The table lists the band gap and ionisation energy of 7 single layers. All values were calculated with PBE0@PBE in GPAW. The structures used here were not relaxed with the same method. Their relaxation had been done with PBE.

```
crystal   band gap (eV)  ionisation energy (eV)
MoTe2              2.18                    5.33
MoSe2              2.60                    5.82
Hf3TeSe5           1.86                    6.06
Sb2TeSe2           1.79                    6.10
MoS2               2.83                    6.46
Zr2HfS6            2.89                    7.34
CdI2               4.12                    7.44
```

CdI2 has the largest band gap in the table, at 4.12 eV. Sb2TeSe2 has the smallest, at 1.79 eV. As a rule, a larger band gap goes with a higher ionisation energy in this table. Compare MoTe2 with Sb2TeSe2. The band gap is larger for MoTe2 (2.18 eV against 1.79 eV). The ionisation energy is lower for MoTe2 (5.33 eV against 6.10 eV). This runs against the tendency. Of the crystals in the table, 3 contain tellurium. For these, the band gap averages 1.94 eV. For the rest, it averages 3.11 eV.